**Table of effective electron mass and volume per atom for crystals of four elements**

The data cover 9 crystals of four elements. For each one the table gives the effective electron mass and volume per atom. We calculated them with PBE, using VASP.

```
crystal     structure  electron mass (mₑ)  volume per atom (Å³)
AlGa2In2P5        R3m                 0.1                23.022
ZnAg2GeS4       I-42m                 0.1                22.049
LuGaIn2O6       P-6m2                 0.2                13.201
TaPb2AsO6       Fm-3m                 0.3                14.083
BaCaSn2O6        Imm2                 0.3                13.939
AlGaIn6Se8       Amm2                 0.5                29.366
Y2ScAlO6       P4/mmm                 0.5                11.640
Ba3Ti2PbO9       Amm2                 0.6                14.150
BaSrAu4O8         I-4                 2.5                15.260
```

The volume per atom is largest for AlGaIn6Se8 and smallest for Y2ScAlO6. The values are 29.366 Å³ and 11.640 Å³. The volume per atom does not follow the effective electron mass in any clear way in these data. The 6 crystals that contain oxygen have a mean volume per atom of 13.712 Å³. The others have a mean of 24.812 Å³.

Measured volumes are usually a little smaller than those from PBE. As a result, PBE densities are slightly low.